Here we look at 9 crystals that contain titanium. Their mean nearest-neighbour distance, density and formation energy were calculated with PET-OMAD-S, using UPET 0.3.1, and are collected in the table. Keep in mind that the mean atomic mass needs no calculation of this kind, since the formula alone fixes it.

```
crystal,structure,mean atomic mass (u),mean nearest-neighbour distance (Å),density (g/cm³),formation energy (eV/atom)
TiSiC2,Ima2,24.99,1.931,3.563,-0.06
HfTi2SiS8,Pmmm,46.57,2.353,3.998,-1.07
TiC,P6_3/mmc,29.94,2.081,4.157,-0.59
TiTaSiC3,C222_1,48.82,1.958,6.533,-0.02
TiSnAs2Te2,Imm2,95.27,2.788,6.949,-0.31
ZrHfTi2Si2Ge2,Pm,70.86,2.560,7.221,-0.82
Ti2Nb3N5,R-3m,44.45,2.134,7.360,-1.50
HfTiSiGe,Cmm2,81.77,2.601,8.294,-0.54
Ti2W5,Fmmm,144.99,2.718,15.350,-0.02
```

On the whole, a larger mean nearest-neighbour distance goes with a higher mean atomic mass in this table. Not every pair follows this. Although Ti2Nb3N5 has a larger mean nearest-neighbour distance than TiTaSiC3 (2.134 Å against 1.958 Å), its mean atomic mass is lower (44.45 u against 48.82 u). Looking down the mean nearest-neighbour distance column, the largest value belongs to TiSnAs2Te2 (2.788 Å) and the smallest to TiSiC2 (1.931 Å).